A table of band gap and volume per atom for crystals that contain potassium

Take 6 crystals that contain potassium. Their band gap and volume per atom were worked out with WC in SIESTA 5.4.2, and that is what the table shows. Keep in mind that the mean atomic mass is fixed by the formula and isn't calculated.

```
crystal          structure  band gap (eV)  volume per atom (Å³)  mean atomic mass (u)
KLaSn2S6            P4/mmm           0.00                 25.22                 60.78
KSbF6             P4_2/mcm           4.45                 17.61                 34.36
KLaO2                 R-3m           3.76                 18.28                 52.50
KBiO3     cubic perovskite           0.00                 15.77                 59.21
K2TaNbS6            P4/mmm           0.00                 22.41                 54.44
K2CuAuO4              Amm2           0.43                 18.66                 50.34
```

If you sort by band gap, the mean atomic masses tend to drop as you go, so a larger band gap mostly goes with a lower mean atomic mass. The tendency does not hold for every pair. KLaO2 has the larger band gap (3.76 eV against 0.43 eV for K2CuAuO4), yet its mean atomic mass of 52.50 u is higher than that of K2CuAuO4, at 50.34 u.